Here are the work function and maximum atomic spin moment I got for 7 films that contain nickel. All values were calculated in SIESTA 5.4.2 with PBEsol. The geometries came from an earlier relaxation with PBE.

| crystal | crystal structure | film | work function (eV) | max. spin moment of an atom (μB) |
|---|---|---|---|---|
| Ni3Pd2(001) | Immm | 13.5 Å | 4.586 | 0.806 |
| MnNiTeSe(11-20) | P3m1 | 5.8 Å | 4.975 | 3.717 |
| Mn3Ni2O5(001) | – | 11 Å, Ni at the surface | 4.349 | 4.212 |
| Fe2CoNi(110) | Pmmm | 6.2 Å | 4.781 | 2.878 |
| Fe4Ni(010) | Fmmm | 8.0 Å | 4.557 | 2.857 |
| Fe2Co2NiPt(110) | P4/mmm | 8.2 Å | 4.760 | 3.010 |
| FeNi3(100) | I4/mmm | 3.5 Å | 4.546 | 3.039 |

Mn3Ni2O5(001) had the largest maximum atomic spin moment in the table (4.212 μB), and Ni3Pd2(001) had the smallest maximum atomic spin moment (0.806 μB). There was no clear trend between the maximum atomic spin moment and the work function in this set.